Maximum gap near the Fermi level and substitution energy for point defects in crystals that contain selenium

The table lists maximum gap near the Fermi level and substitution energy for 16 point defects in crystals that contain selenium, calculated with PBEsol in VASP.

| crystal | crystal structure | defect | max. gap near the Fermi level (eV) | substitution energy (eV) |
|---|---|---|---|---|
| Cu2ZnSnSe4 | I-42m | Au-doped, cell of 32 atoms | 0.209 | 0.7 |
| Pb3SeS2 | I4/mmm | Cl-doped, cell of 30 atoms | 0.223 | −0.3 |
| Pb5Te2Se2S | R3m | Sb-doped, cell of 30 atoms | 0.263 | 1.4 |
| TeSe5 | P1 | P-doped, cell of 30 atoms | 0.352 | 0.5 |
| TiSn3Se2S6 | Cm | Cl-doped, cell of 24 atoms | 0.360 | −1.3 |
| Zn2CdSe3 | P3m1 | Ga-doped, cell of 24 atoms | 0.401 | 1.0 |
| Mg2HgTe2Se | I-4m2 | Au-doped, cell of 30 atoms | 0.598 | 1.0 |
| GeSb2Te3Se | – | Cl-doped, sheet, cell of 28 atoms | 0.682 | −0.4 |
| Zn2CdSeS2 | P3m1 | Au-doped, cell of 24 atoms | 0.911 | 2.3 |
| AlCuSe2 | I-42d | Te-doped, cell of 32 atoms | 0.924 | 0.8 |
| Al3CuAs2Se2 | P-4m2 | P-doped, cell of 32 atoms | 0.977 | −0.3 |
| ZnSe | zinc blende | Al-doped, cell of 32 atoms | 1.172 | 1.0 |
| VTl3Se4 | I-43m | I-doped, cell of 32 atoms | 1.291 | 0.4 |
| Cs2SiSe4 | C2/m | Al-doped, cell of 28 atoms | 1.621 | 0.3 |
| Li2AlInSe4 | I-4 | Ga-doped, cell of 32 atoms | 2.059 | 0.7 |
| MgSe | wurtzite | Te-doped, cell of 36 atoms | 2.422 | 0.9 |

Substitution energy ranges from −1.3 eV for Cl-doped TiSn3Se2S6 to 2.3 eV for Au-doped Zn2CdSeS2. For these crystals, maximum gap near the Fermi level and substitution energy are not related in any evident way. The 4 crystals that contain zinc have a mean substitution energy of 1.2 eV, the others one of 0.3 eV. Neutral defects only. The reference for exchanged atoms is the pure elements.